**Crystals that contain copper and their calculated maximum zone-centre phonon frequency without LO shift, elastic constant C12 and Debye temperature**

Each of the 7 crystals that contain copper in the table was calculated with PET-MAD-S 1.6+D3(BJ) in UPET, and the rows give the resulting maximum zone-centre phonon frequency without LO shift, elastic constant C12 and Debye temperature.

| crystal | structure | max. phonon at Γ, no LO shift (cm⁻¹) | C12 (GPa) | elastic Debye temperature (K) |
|---|---|---|---|---|
| In3CuP2Te2 | P-4m2 | 309.81 | 29 | 232.44 |
| AlCuTe2 | P3m1 | 380.49 | 43 | 221.63 |
| GaCd2CuS4 | I-42m | 334.32 | 60 | 259.75 |
| CdCu2SiSe4 | I-42m | 404.15 | 61 | 246.77 |
| Cu2AgPSe4 | I-42m | 364.08 | 61 | 224.06 |
| GaCu2BSe4 | I-4 | 521.38 | 61 | 316.28 |
| Cu2HgSiS4 | I-42m | 496.77 | 72 | 287.00 |

Crystals with a higher elastic constant C12 tend to have a higher maximum zone-centre phonon frequency without LO shift as well. The elastic constant C12 of GaCd2CuS4 is higher than that of AlCuTe2, 60 GPa compared with 43 GPa, and still its maximum zone-centre phonon frequency without LO shift is lower: 334.32 cm⁻¹ for GaCd2CuS4, 380.49 cm⁻¹ for AlCuTe2.